# Change in volume per atom and distance to the site's neighbours of point defects in crystals that contain lanthanum

The table below lists the change in volume per atom and distance to the site's neighbours of 13 point defects in crystals that contain lanthanum, all calculated with PET-MAD-S 1.6 in UPET 0.3.1.

| crystal | crystal structure | defect | change in volume (%) | mean distance to neighbours (Å) |
|---|---|---|---|---|
| La2TiMoN4 | P-6m2 | C-doped, cell of 32 atoms | 0.58 | 2.368 |
| LaPt3Si | P4mm | Ge-doped, cell of 30 atoms | 0.55 | 2.438 |
| LaCu2Ge2 | I4/mmm | Zn-doped, cell of 25 atoms | −0.12 | 2.471 |
| LaRu2P2 | I4/mmm | 25% Ag | 2.11 | 2.481 |
| LaC2 | I4/mmm | Ba-doped, cell of 24 atoms | 3.10 | 2.943 |
| LaB6 | Pm-3m | Sr-doped, cell of 28 atoms | 0.36 | 3.070 |
| La2SeS | P4/mmm | Te-doped, cell of 32 atoms | 2.08 | 3.181 |
| La2Zn17 | R-3m | Hf-doped, cell of 38 atoms | −2.80 | 3.223 |
| LaTl3 | Cu3Au type | Cd-doped, cell of 32 atoms | −0.48 | 3.387 |
| LaIn3 | Cu3Au type | Ba-doped, cell of 32 atoms | 2.03 | 3.424 |
| LaPd2Sb2 | P4/nmm | Y-doped, cell of 30 atoms | −0.49 | 3.572 |
| La | hcp | 4.17% Y, +0.8% biaxial strain in the (0001) plane | 0.69 | 3.609 |
| LaY | P3m1 | 12.5% K | 0.36 | 3.766 |

The largest distance to the site's neighbours in the table belongs to LaY with 12.5% K (3.766 Å). The smallest belongs to C-doped La2TiMoN4 (2.368 Å). In this set of crystals, knowing the change in volume per atom tells us little about the distance to the site's neighbours. A useful pair to look at is LaRu2P2 with 25% Ag and Te-doped La2SeS. With a change in volume per atom of 2.11 % and 2.08 % they are close, yet the distance to the site's neighbours is 2.481 Å for LaRu2P2 with 25% Ag and 3.181 Å for Te-doped La2SeS.